## The band gap and effective electron mass of crystals that contain germanium as calculated

This table holds calculated band gap and effective electron mass for 10 crystals that contain germanium. I ran the calculations in SIESTA at the PBEsol level. I did not calculate the mean atomic mass. It follows directly from the formula of each crystal.

```
crystal            band gap (eV)  mean atomic mass (u)  electron mass (mₑ)
Y2SiGeO7 (Cm)              4.355                  35.5                0.48
Li4Mg2SiGeO8 (Pm)          4.166                  19.1                0.46
Lu2SiGeO7 (Cm)             4.155                  51.1                0.44
GeO2 (P4_12_12)            2.973                  34.9                0.43
MgGeO3 (R32)               2.856                  29.0                0.29
MgGeN2 (I-42d)             2.637                  31.2                0.22
HfSi2GeO8 (Imm2)           2.513                  36.3                0.37
GeC (wurtzite)             2.307                  42.3                0.34
HfGe2N4 (P2_1/m)           1.804                  54.3                0.39
SiGe2PbO8 (P2)             0.679                  42.4                0.16
```

Where the effective electron mass is larger, the band gap tends to be larger too. One deviation concerns HfGe2N4 and MgGeO3: with 0.39 mₑ against 0.29 mₑ, HfGe2N4 has the larger effective electron mass, yet its band gap, 1.804 eV, is smaller than the 2.856 eV of MgGeO3. The same break occurs between GeC and MgGeN2, too. In my data GeC has an effective electron mass of 0.34 mₑ and MgGeN2 one of 0.22 mₑ, so the effective electron mass of GeC is larger. Even so, the band gap of GeC comes out at 2.307 eV, which is smaller than the 2.637 eV of MgGeN2. In this table the largest effective electron mass belongs to Y2SiGeO7, with 0.48 mₑ, and the smallest effective electron mass to SiGe2PbO8, with 0.16 mₑ.